For 15 crystals of space group I4/mmm that contain chlorine we calculated density, mean nearest-neighbour distance and band gap with r2SCAN, using VASP, and collected the results in the table. The column for mean atomic mass is taken from the formula, not from the calculations.

| crystal | density (g/cm³) | mean nearest-neighbour distance (Å) | mean atomic mass (u) | band gap (eV) |
|---|---|---|---|---|
| Cs2SnPbBr4Cl2 | 4.2 | 3.0938 | 98.22 | 1.3 |
| Cs2NaLaBr4Cl2 | 3.7 | 3.0433 | 81.82 | 4.8 |
| Cs2Sn2BrCl5 | 3.6 | 3.0244 | 76.04 | 0.8 |
| Cs2SnI4Cl2 | 4.2 | 3.0003 | 107.00 | 0.9 |
| Cs2Cd2Br5Cl | 4.6 | 2.9524 | 92.56 | 1.5 |
| Rb2SnBr4Cl2 | 3.8 | 2.8065 | 75.57 | 1.9 |
| Na3BrCl2 | 2.6 | 2.7902 | 36.63 | 5.5 |
| Cs2SnBr2Cl4 | 3.8 | 2.7819 | 76.24 | 2.5 |
| Li2SnBr4Cl2 | 3.3 | 2.7477 | 58.12 | 2.0 |
| Ca4CCl4 | 2.6 | 2.7256 | 34.90 | 1.1 |
| K2MgCl4 | 2.1 | 2.6513 | 34.90 | 5.7 |
| Cs2InAgCl4F2 | 4.3 | 2.6095 | 66.83 | 2.0 |
| Ag5Cl4F | 5.5 | 2.5365 | 70.01 | 0.8 |
| LuYCl2F4 | 3.5 | 2.2512 | 51.35 | 6.2 |
| Al2ClF5 | 2.9 | 1.8692 | 23.05 | 5.6 |

The density ranges from 2.1 g/cm³ for K2MgCl4 up to 5.5 g/cm³ for Ag5Cl4F. There is a tendency for the mean atomic mass to be higher in crystals whose density is higher. The tendency does not hold for Cs2InAgCl4F2 and Cs2NaLaBr4Cl2. The density of Cs2InAgCl4F2 is higher, at 4.3 g/cm³ against 3.7 g/cm³, but its mean atomic mass is lower: 66.83 u against 81.82 u. Cs2NaLaBr4Cl2 has heavier atoms than Cs2InAgCl4F2, yet it is less dense. Each atom takes up 36.925 Å³, against 25.841 Å³ for Cs2InAgCl4F2, and that accounts for the difference. Averaged over the 7 crystals that contain caesium, the density is 4.1 g/cm³, against 3.3 g/cm³ for the rest.